Calculations with LDA in Quantum ESPRESSO gave the ionisation energy, band gap and electron affinity of the 8 films with (111) faces listed here.

```
crystal        crystal structure              film  ionisation energy (eV)  band gap (eV)  electron affinity (eV)
Ag2O(111)                  Pn-3m             5.4 Å                     5.6          0.759                   4.891
Cs2GeCl6(111)              Fm-3m            17.1 Å                     6.7          2.004                   4.688
Cu2O(111)                  Pn-3m             7.2 Å                     5.2          0.683                   4.470
Ge(111)                  diamond  19.5 Å, H-capped                     4.4          0.228                   4.201
Cs2TeCl6(111)              Fm-3m            11.6 Å                     6.2          2.397                   3.838
K2Se(111)           antifluorite            12.9 Å                     3.6          2.041                   1.569
CaF2(111)               fluorite             9.2 Å                     8.4          6.878                   1.538
C(111)                   diamond  18.6 Å, H-capped                     3.7          2.695                   1.017
```

As a tendency, the band gap was smaller for crystals with a larger electron affinity. Against this tendency, the band gap of Ag2O(111) (0.759 eV) was larger than that of Ge(111) (0.228 eV), even though its electron affinity was larger (4.891 eV against 4.201 eV). The largest electron affinity was found for Ag2O(111), at 4.891 eV. The smallest electron affinity belonged to C(111), at 1.017 eV.